The calculations used PBE as implemented in the unnamed plane-wave code. They were carried out for 15 point defects in crystals that contain tantalum. The table gives the resulting density of states near the Fermi level, outward shift of the neighbours and defect formation energy.

```
crystal,crystal structure,defect,DOS within 0.4 eV of the Fermi level (states/eV per atom),mean outward shift of neighbours (Å),defect formation energy (eV)
TaSi5C6,P3m1,"Si-on-Ta antisite, cell of 48 atoms",0.124,-0.16,-0.420
TaNbVN3,Amm2,"V-on-Ta antisite, cell of 30 atoms",0.169,-0.02,0.043
Ta2Nb3N5,P-6m2,"N vacancy (site 1 of 3), cell of 39 atoms",0.206,0.01,4.481
Zr3Ta2C5,R-3m,"C vacancy (site 2 of 3), cell of 29 atoms",0.261,0.12,0.549
TaWN2,Pmm2,"Ta vacancy (site 2 of 2), cell of 23 atoms",0.298,0.10,0.642
TiTaSi4,F222,"Ti vacancy, cell of 35 atoms",0.314,-0.03,3.778
TiTa2NbC4,R3m,"Nb-on-Ta antisite (site 2 of 2), cell of 32 atoms",0.331,0.01,0.132
TaSe2,–,"Se vacancy, sheet, cell of 35 atoms",0.337,0.46,1.478
TaW2Mo2N5,P-6m2,"N vacancy (next to 6 W), cell of 39 atoms",0.446,-0.04,-0.239
ZrTaIr2Si2,Pmn2_1,"Ir-on-Zr antisite, cell of 24 atoms",0.482,-0.04,2.475
TaWSe4,–,"W vacancy, sheet, cell of 35 atoms",0.499,0.01,3.885
Ti3TaSi4,Pmmm,"Ti vacancy (site 1 of 3), cell of 31 atoms",0.613,-0.09,1.994
TaNbN,P4/nmm,"Ta vacancy, cell of 23 atoms",0.668,0.04,1.999
Ta3Mn3Sb2,Pmm2,"Mn vacancy (14-fold site), cell of 31 atoms",0.785,0.01,0.708
Ta4Co2N,Fd-3m,"Ta-on-Co antisite, cell of 28 atoms",0.888,0.02,1.126
```

The outward shift of the neighbours and the defect formation energy show no clear relation in this table. Split the table into the 4 crystals that contain silicon and the others. The mean outward shift of the neighbours is -0.08 Å in the first group. It is 0.07 Å in the second. No crystal in the table exceeds the outward shift of the neighbours of the Se vacancy in TaSe2, which is 0.46 Å. None falls below that of the Si-on-Ta antisite in TaSi5C6, which is -0.16 Å.

The defect energies assume neutral defects. Atoms added or removed are exchanged with the pure elements.